### Elastic constant C44, formation energy and elastic constant C12 for crystals of two elements

This table holds calculated elastic constant C44, formation energy and elastic constant C12 of 11 crystals of two elements. Method: PET-OMAD-S, program: UPET.

| crystal | structure | C44 (GPa) | formation energy (eV/atom) | C12 (GPa) |
|---|---|---|---|---|
| Nb2S5 | I4/mmm | 7.48 | -0.4651 | 73.58 |
| Ta2S5 | I4/mmm | 9.09 | -0.4947 | 81.24 |
| V3Sn | Pm-3n | 33.89 | -0.1081 | 125.45 |
| LiMg | CsCl type | 27.79 | -0.0571 | 21.09 |
| CsBr | rock salt | 2.98 | -1.8911 | 3.80 |
| Si7Ge3 | R3m | 41.80 | 0.0094 | 50.79 |
| AgTe3 | Im-3m | 11.44 | -0.0225 | 28.66 |
| Ge2C | Fd-3m | 63.79 | 0.8210 | 24.29 |
| NbCu | CsCl type | 53.56 | 0.2142 | 194.03 |
| CaS | rock salt | 32.52 | -2.2247 | 25.07 |
| ZnAl7 | P4/mmm | 37.29 | 0.0130 | 48.71 |

The highest elastic constant C44 belongs to Ge2C (63.79 GPa), the lowest to CsBr (2.98 GPa). Where the elastic constant C44 is higher, the formation energy is usually higher too.

Compare CaS and Nb2S5: the elastic constant C44 is higher for CaS (32.52 GPa, against 7.48 GPa), but the formation energy is lower (-2.2247 eV/atom, against -0.4651 eV/atom). Mean elastic constant C44: 16.36 GPa for the 3 crystals that contain sulfur, 34.07 GPa for the rest.